# Crystals of space group P4/nmm that contain antimony: elastic constant C44, elastic constant C12, density and Young's modulus

Here we have 14 crystals of space group P4/nmm that contain antimony, and for each one the table lists the elastic constant C44, elastic constant C12, density and Young's modulus, which we calculated with PBEsol in VASP 6.6.1.

```json
[
  {"crystal": "Cu2Sb", "C44 (GPa)": 43.4, "C12 (GPa)": 67.11, "density (g/cm³)": 8.72, "Young's modulus (GPa)": 114.3},
  {"crystal": "LaAgSb2", "C44 (GPa)": 39.3, "C12 (GPa)": 57.17, "density (g/cm³)": 7.98, "Young's modulus (GPa)": 91.6},
  {"crystal": "LaCuSb2", "C44 (GPa)": 36.0, "C12 (GPa)": 48.36, "density (g/cm³)": 7.71, "Young's modulus (GPa)": 90.6},
  {"crystal": "LaAuSb2", "C44 (GPa)": 34.9, "C12 (GPa)": 54.44, "density (g/cm³)": 9.51, "Young's modulus (GPa)": 89.2},
  {"crystal": "CaLiSb", "C44 (GPa)": 30.5, "C12 (GPa)": 14.16, "density (g/cm³)": 3.84, "Young's modulus (GPa)": 67.8},
  {"crystal": "KMgSb", "C44 (GPa)": 11.5, "C12 (GPa)": 7.71, "density (g/cm³)": 3.27, "Young's modulus (GPa)": 37.9},
  {"crystal": "NaCdSb", "C44 (GPa)": 10.7, "C12 (GPa)": 9.90, "density (g/cm³)": 5.31, "Young's modulus (GPa)": 33.1},
  {"crystal": "KZnSb", "C44 (GPa)": 10.5, "C12 (GPa)": 19.12, "density (g/cm³)": 4.46, "Young's modulus (GPa)": 34.6},
  {"crystal": "RbMgSb", "C44 (GPa)": 9.9, "C12 (GPa)": 7.73, "density (g/cm³)": 3.85, "Young's modulus (GPa)": 34.6},
  {"crystal": "InAuSb", "C44 (GPa)": 9.2, "C12 (GPa)": 78.05, "density (g/cm³)": 9.78, "Young's modulus (GPa)": 33.4},
  {"crystal": "RbCdSb", "C44 (GPa)": 8.7, "C12 (GPa)": 11.78, "density (g/cm³)": 5.34, "Young's modulus (GPa)": 31.0},
  {"crystal": "CsMgSb", "C44 (GPa)": 8.2, "C12 (GPa)": 6.43, "density (g/cm³)": 4.36, "Young's modulus (GPa)": 30.9},
  {"crystal": "CsCdSb", "C44 (GPa)": 6.5, "C12 (GPa)": 9.38, "density (g/cm³)": 5.75, "Young's modulus (GPa)": 26.4},
  {"crystal": "NaPbSb", "C44 (GPa)": 0.5, "C12 (GPa)": 19.50, "density (g/cm³)": 5.90, "Young's modulus (GPa)": 6.7}
]
```

Now compare elastic constant C12 with density: crystals with a higher elastic constant C12 mostly have a higher density too. Not every crystal fits, though. CaLiSb has an elastic constant C12 of 14.16 GPa against 9.38 GPa for CsCdSb, but its density, at 3.84 g/cm³, is lower than the 5.75 g/cm³ of CsCdSb. We can write down one more exception with KZnSb and RbCdSb. The elastic constant C12 is higher for KZnSb, 19.12 GPa compared with 11.78 GPa for RbCdSb. For density, though, the value of KZnSb, 4.46 g/cm³, is lower than the value of RbCdSb, 5.34 g/cm³. Take KMgSb 3.27 g/cm³, RbMgSb 3.85 g/cm³, CsMgSb 4.36 g/cm³. Only one element changes, down the group, and the density climbs step by step.